### Tin-doped crystals: substitution energy and maximum gap near the Fermi level

Using Quantum ESPRESSO 7.5 and PBEsol, the substitution energy and maximum gap near the Fermi level were calculated for 11 tin-doped crystals, as listed in the table below.

| crystal | crystal structure | defect | substitution energy (eV) | max. gap near the Fermi level (eV) |
|---|---|---|---|---|
| Cs2PbO3 | Cmc2_1 | Sn-doped, cell of 36 atoms | −2.232 | 1.637 |
| Y2ScInN4 | I-4m2 | Sn-doped, cell of 32 atoms | 0.526 | 0.796 |
| YScGaN3 | P3m1 | Sn-doped, cell of 24 atoms | 0.905 | 0.676 |
| AlGa2As3 | I-4m2 | Sn-doped, −1.2% biaxial strain in the (001) plane, cell of 30 atoms | 1.454 | 0.615 |
| Zn2GaCuS4 | I-42m | Sn-doped, cell of 32 atoms | 1.788 | 0.548 |
| Ga2InN3 | P6_3mc | Sn-doped, cell of 36 atoms | 1.921 | 0.245 |
| Al2GaInN4 | P-42m | Sn-doped, +1% biaxial strain in the (001) plane, cell of 32 atoms | 2.355 | 1.518 |
| GaCuO2 | P6_3/mmc | Sn-doped, cell of 32 atoms | 2.434 | 0.366 |
| AlGaIn2N4 | P3m1 | Sn-doped, cell of 32 atoms | 3.170 | 0.270 |
| GaN | Cmc2_1 | Sn-doped, −1.2% biaxial strain in the (11-20) plane, cell of 32 atoms | 3.182 | 1.644 |
| YSc3O6 | R3 | Sn-doped, cell of 40 atoms | 6.636 | 2.922 |

The substitution energy and the maximum gap near the Fermi level vary largely independently of each other across the table. With a substitution energy of 3.170 eV, Sn-doped AlGaIn2N4 is very close to Sn-doped GaN at 3.182 eV. In maximum gap near the Fermi level, however, the two are well apart, at 0.270 eV and 1.644 eV.

The defects are neutral, and their energies are for atoms exchanged with the pure elements.